Below are Poisson's ratio, transverse speed of sound, formation energy and elastic constant C11 for 16 crystals that contain selenium. The values come from LDA calculations run in Quantum ESPRESSO 7.5.

| crystal | Poisson's ratio | transverse speed of sound (km/s) | formation energy (eV/atom) | C11 (GPa) |
|---|---|---|---|---|
| Be2TeSe (I-42d) | 0.2247 | 3.158 | -0.564 | 120.74 |
| SrSe (rock salt) | 0.2401 | 2.557 | -2.125 | 119.83 |
| ZnAlGaSe4 (I-4) | 0.2533 | 2.370 | -0.701 | 68.32 |
| SnSe (rock salt) | 0.2593 | 2.318 | -0.440 | 158.06 |
| Sn3TeSe2 (P-3m1) | 0.2667 | 2.185 | -0.382 | 97.53 |
| PbSe (rock salt) | 0.2726 | 1.915 | -0.530 | 150.23 |
| Be3CdSe3S (R3m) | 0.2885 | 2.869 | -0.737 | 131.43 |
| Zn4Te3Se (P-43m) | 0.3038 | 2.144 | -0.433 | 81.60 |
| ZnSe (zinc blende) | 0.3130 | 2.359 | -0.659 | 97.87 |
| YSe (rock salt) | 0.3177 | 2.507 | -1.913 | 239.03 |
| MgZn2Se3 (P3m1) | 0.3370 | 2.219 | -0.835 | 102.56 |
| Cu2HgSiSe4 (I-42m) | 0.3453 | 2.022 | -0.271 | 101.57 |
| CdSe (zinc blende) | 0.3715 | 1.673 | -0.529 | 70.45 |
| Cd2TeSe (P3m1) | 0.3717 | 1.551 | -0.415 | 71.13 |
| HgSe (zinc blende) | 0.3853 | 1.317 | -0.178 | 67.57 |
| Hg2SeS (P3m1) | 0.3876 | 1.358 | -0.196 | 82.24 |

Hg2SeS has the highest Poisson's ratio in the table, 0.3876. Be2TeSe has the lowest, 0.2247. Sorting by Poisson's ratio brings out an inverse trend. A higher Poisson's ratio generally means a lower transverse speed of sound.

YSe and Sn3TeSe2 go against this. YSe has the higher Poisson's ratio (0.3177 against 0.2667), yet its transverse speed of sound is higher: 2.507 km/s against 2.185 km/s. ZnSe 0.3130, CdSe 0.3715, HgSe 0.3853. Down the group, the Poisson's ratio rises at each step.